Calculated values of mean nearest-neighbour distance and formation energy are reported here for 16 crystals with the cubic perovskite structure. They were obtained with UPET at the PET-OMat-S level. We note that the mean atomic mass follows from the composition and was not computed.

| crystal | mean nearest-neighbour distance (Å) | formation energy (eV/atom) | mean atomic mass (u) |
|---|---|---|---|
| KTiH3 | 2.170 | -0.0697 | 18.0 |
| KCrH3 | 2.110 | 0.0008 | 18.8 |
| KNbH3 | 2.196 | 0.1392 | 27.0 |
| SrInH3 | 2.301 | 0.0623 | 41.1 |
| YFeS3 | 2.443 | -0.7582 | 48.2 |
| CuPbH3 | 2.041 | 0.3555 | 54.8 |
| CsCaCl3 | 2.961 | -2.4595 | 55.9 |
| SrAuH3 | 2.147 | -0.3083 | 57.5 |
| LaFeS3 | 2.471 | -1.0816 | 58.2 |
| PrFeS3 | 2.467 | -0.9376 | 58.6 |
| CsHgCl3 | 2.924 | -1.3356 | 88.0 |
| ScFeTe3 | 2.771 | 0.1221 | 96.7 |
| KCdI3 | 3.247 | -0.9722 | 106.4 |
| CsSrI3 | 3.507 | -1.7651 | 120.2 |
| LuFeTe3 | 2.787 | -0.0114 | 122.7 |
| CsBaI3 | 3.677 | -1.7706 | 130.2 |

Crystals with a higher mean atomic mass generally also have a larger mean nearest-neighbour distance, although the trend is not without exceptions. CuPbH3 and KTiH3 depart from this trend: CuPbH3 has the higher mean atomic mass (54.8 u against 18.0 u), yet its mean nearest-neighbour distance is smaller (2.041 Å against 2.170 Å). The values of mean nearest-neighbour distance span the interval between 2.041 Å, for CuPbH3, and 3.677 Å, for CsBaI3.